### Crystals of three elements and their density of states near the Fermi level and net spin moment per atom

The table below lists the density of states near the Fermi level and net spin moment per atom of 13 crystals of three elements, as calculated with optB88-vdW in SIESTA. Before the present calculations, all structures were relaxed with PBE.

\begin{tabular}{lrrr}
\hline
crystal & structure & DOS within 0.2 eV of the Fermi level (states/eV per atom) & net moment per atom (μB) \\
\hline
Cr2GaCo & Heusler & 1.145 & 1.452 \\
Fe2Ni5Ir & I4/mmm & 0.873 & 1.180 \\
Co2CuAg & P-6m2 & 1.063 & 0.819 \\
Co3Cu3Sn2 & R-3m & 1.091 & 0.431 \\
Zr3VN & Cmcm & 0.879 & 0.425 \\
YHf2V & Pmm2 & 1.115 & 0.374 \\
Co3HgC & Pm-3m & 1.090 & 0.219 \\
ScCrB4 & Pmmm & 0.230 & 0.191 \\
HfVO4 & I-4m2 & 0.576 & 0.167 \\
Ti3FeSi4 & R3 & 0.663 & 0.074 \\
CoRu3Si4 & Pm & 0.634 & 0.050 \\
Cs2CuF4 & I4/mmm & 0.551 & 0.000 \\
BaCrSb2 & I4/mmm & 0.757 & 0.000 \\
\hline
\end{tabular}

On the whole, the crystals with the higher density of states near the Fermi level are also those with the larger net spin moment per atom. Compare BaCrSb2 with ScCrB4. The density of states near the Fermi level is higher for BaCrSb2 (0.757 states/eV per atom, against 0.230 states/eV per atom), while the net spin moment per atom of BaCrSb2 is smaller (0.000 μB, against 0.191 μB). Fe2Ni5Ir and Zr3VN have nearly the same density of states near the Fermi level (0.873 states/eV per atom and 0.879 states/eV per atom) but clearly different net spin moments per atom: 1.180 μB and 0.425 μB.